The table below lists the band gap, ionisation energy and electron affinity of 7 films with (100) faces, calculated with PBEsol in CP2K. The crystal structures were relaxed with PBE before these calculations.

\begin{tabular}{lrrrrr}
\hline
crystal & crystal structure & film & band gap (eV) & ionisation energy (eV) & electron affinity (eV) \\
\hline
AlGa4As5(100) & I-4 & 9.1 Å & 0.86 & 4.44 & 3.580 \\
NaBiSeS(100) & Pmn2\_1 & 4.2 Å & 1.31 & 4.37 & 3.057 \\
GaAlN2(100) & Pca2\_1 & 5.5 Å & 2.18 & 5.76 & 3.582 \\
Cs2Se3(100) & Cmc2\_1 & 8.1 Å & 1.05 & 4.35 & 3.295 \\
ZrHfO4(100) & P2\_1 & 15.3 Å & 3.47 & 7.33 & 3.862 \\
LaCuSeO(100) & P4/nmm & 8.1 Å & 1.42 & 3.67 & 2.253 \\
MgNiF4(100) & Cmmm & 9.9 Å & 0.34 & 7.25 & 6.911 \\
\hline
\end{tabular}

In general, where the electron affinity is larger, the ionisation energy is higher too, with some exceptions. It does not hold for Cs2Se3(100) and NaBiSeS(100). Here the crystal with the larger electron affinity, Cs2Se3(100) (3.295 eV against 3.057 eV), is also the one whose ionisation energy is lower (4.35 eV against 4.37 eV).